Computed maximum atomic spin moment and substitution energy of selected zinc-doped crystals

Calculated values of maximum atomic spin moment and substitution energy for 12 zinc-doped crystals follow. Method: PBEsol. Program: GPAW.

| crystal | crystal structure | defect | max. spin moment of an atom (μB) | substitution energy (eV) |
|---|---|---|---|---|
| Fe9Co7 | Pm-3m | Zn-doped, cell of 32 atoms | 2.67 | 0.4 |
| Co5O8 | F-43m | Zn-doped, cell of 26 atoms | 2.49 | −1.3 |
| AlFe3 | Fm-3m | Zn-doped, cell of 32 atoms | 2.30 | 1.1 |
| LuFe2 | cubic Laves | Zn-doped, cell of 24 atoms | 1.76 | 0.1 |
| LaCoCuSi2 | I-4m2 | Zn-doped, cell of 25 atoms | 0.44 | −0.1 |
| LiCl | R-3m | Zn-doped, +1% biaxial strain in the (111) plane, cell of 32 atoms | 0.42 | 3.9 |
| CsLi2Cl3 | Cmcm | Zn-doped, cell of 24 atoms | 0.33 | 3.6 |
| KGaF4 | I-4m2 | Zn-doped, cell of 30 atoms | 0.24 | 3.8 |
| Al9Co7 | Pm-3m | Zn-doped, cell of 32 atoms | 0.22 | 0.8 |
| TaNbAl2O8 | Cm | Zn-doped, cell of 36 atoms | 0.17 | 6.1 |
| GePbB2O6 | R-3 | Zn-doped, cell of 40 atoms | 0.09 | 5.1 |
| ScAl2InO6 | P-3m1 | Zn-doped, cell of 30 atoms | 0.08 | 5.5 |

Where the maximum atomic spin moment is larger, the substitution energy is usually lower. Zn-doped LiCl runs against this: its maximum atomic spin moment is larger than that of Zn-doped Al9Co7 (0.42 μB against 0.22 μB), yet its substitution energy is higher (3.9 eV against 0.8 eV).

Of all entries, Zn-doped Fe9Co7 shows the largest maximum atomic spin moment (2.67 μB) and Zn-doped ScAl2InO6 the smallest maximum atomic spin moment (0.08 μB). Mean maximum atomic spin moment: 2.24 μB for the 3 crystals that contain iron, 0.50 μB for the rest. Conventions: neutral defects, energies relative to the pure elements for exchanged atoms.